Table of elastic constant C44, elastic constant C12, elastic constant C33 and Young's modulus for crystals of space group I4/mmm

For 11 crystals of space group I4/mmm, the elastic constant C44, elastic constant C12, elastic constant C33 and Young's modulus were calculated with MACE-MPA-0, using MACE, and are collected in the table below.

| crystal | C44 (GPa) | C12 (GPa) | C33 (GPa) | Young's modulus (GPa) |
|---|---|---|---|---|
| K5Sr2Sb3 | 10 | 13.85 | 21 | 23.97 |
| SrMnPb2 | 12 | 23.07 | 24 | 30.49 |
| Al4Ga | 18 | 60.56 | 101 | 56.58 |
| La2NiS4 | 21 | 72.41 | 148 | 61.69 |
| Gd2YO2 | 18 | 41.83 | 90 | 70.29 |
| Ca8Sb4H2O | 24 | 28.32 | 95 | 74.94 |
| Na5Au3O4 | 21 | 26.43 | 218 | 77.03 |
| Y2PdO4 | 16 | 168.49 | 228 | 130.30 |
| La2CoO4 | 57 | 68.06 | 248 | 146.66 |
| Zr2WC3 | 182 | 215.16 | 654 | 495.91 |
| WSi2 | 186 | 210.62 | 671 | 497.94 |

- As a tendency, a higher elastic constant C33 goes with a higher Young's modulus. A few crystals may depart from it.
- An exception can be seen in Al4Ga and Gd2YO2. With an elastic constant C33 of 101 GPa against 90 GPa, Al4Ga has the higher elastic constant C33, and still its Young's modulus is lower: 56.58 GPa against 70.29 GPa for Gd2YO2.
- The comparison of La2NiS4 with Ca8Sb4H2O shows the same kind of departure. Although La2NiS4 has a higher elastic constant C33 than Ca8Sb4H2O (148 GPa versus 95 GPa), its Young's modulus is lower, 61.69 GPa as opposed to 74.94 GPa.
- The highest elastic constant C33 belongs to WSi2, at 671 GPa. The lowest elastic constant C33 belongs to K5Sr2Sb3, at 21 GPa.